**Crystals of space group P-6m2 and their calculated volume per atom and Fermi velocity**

For 16 crystals of space group P-6m2, the volume per atom and Fermi velocity were obtained from PBE calculations in SIESTA and are collected in the following table. The mean atomic mass is included for reference and is derived from the chemical formula rather than from the calculations. Measured volumes are, as a rule, slightly smaller than those calculated with PBE. The calculated densities are accordingly somewhat too low.

```
crystal	volume per atom (Å³)	mean atomic mass (u)	mean Fermi velocity (×10⁵ m/s)
BaHgBi	36.435	182	3.800
AlTl3	28.788	160	8.569
SrCdSi	27.367	76	4.077
AlSn3	26.023	96	10.724
AlIn3	25.597	93	10.848
Ag2BiSb	25.390	137	7.933
LaCuAg	23.088	103	4.903
Pd2BiSb	22.566	136	8.062
Cu2AgSn	18.449	88	8.830
HfTiGe2	18.024	93	4.073
PtRu3	14.277	125	4.818
Ni2CuPt	12.661	94	2.453
Ni2CuRu	12.017	71	3.067
ZnCuO2	11.455	40	2.915
HfNbN2	11.296	75	4.562
TaMoN2	10.626	76	4.661
```

The largest volume per atom in the table is found for BaHgBi (36.435 Å³), and the smallest for TaMoN2 (10.626 Å³). Crystals with a larger volume per atom tend to have a higher mean atomic mass as well.

An exception is found for SrCdSi and PtRu3. The volume per atom of SrCdSi is larger (27.367 Å³ against 14.277 Å³), yet its mean atomic mass is lower (76 u against 125 u). When the crystals are grouped, the 3 that contain bismuth show a mean volume per atom of 28.130 Å³, while the remainder show 18.436 Å³.